The band gaps of 8 crystals of space group C2/c that contain oxygen follow. They were calculated with GPAW 26.7.0, using r2SCAN. The geometries come from an earlier relaxation with PBE. The mean atomic mass is taken directly from the formula.

| crystal | mean atomic mass (u) | band gap (eV) |
|---|---|---|
| Li4B2O5 | 11.76 | 5.474 |
| MgSiO3 | 20.08 | 5.326 |
| MgP2O6 | 20.25 | 6.335 |
| ZnP2O6 | 24.81 | 5.360 |
| Li2ZrO3 | 25.52 | 4.456 |
| CdP2O6 | 30.04 | 4.588 |
| LiTaO3 | 47.18 | 4.643 |
| Cs4SnO4 | 79.37 | 2.854 |

The largest band gap belongs to MgP2O6, at 6.335 eV. The smallest band gap belongs to Cs4SnO4, at 2.854 eV. The mean atomic mass and the band gap tend to move in opposite directions. A higher mean atomic mass usually comes with a smaller band gap. An exception: LiTaO3 has a higher mean atomic mass than Li2ZrO3 (47.18 u against 25.52 u). Its band gap is larger all the same (4.643 eV against 4.456 eV). Of the crystals listed, 3 contain phosphorus. Mean band gap: 5.428 eV. Mean for the remainder: 4.551 eV.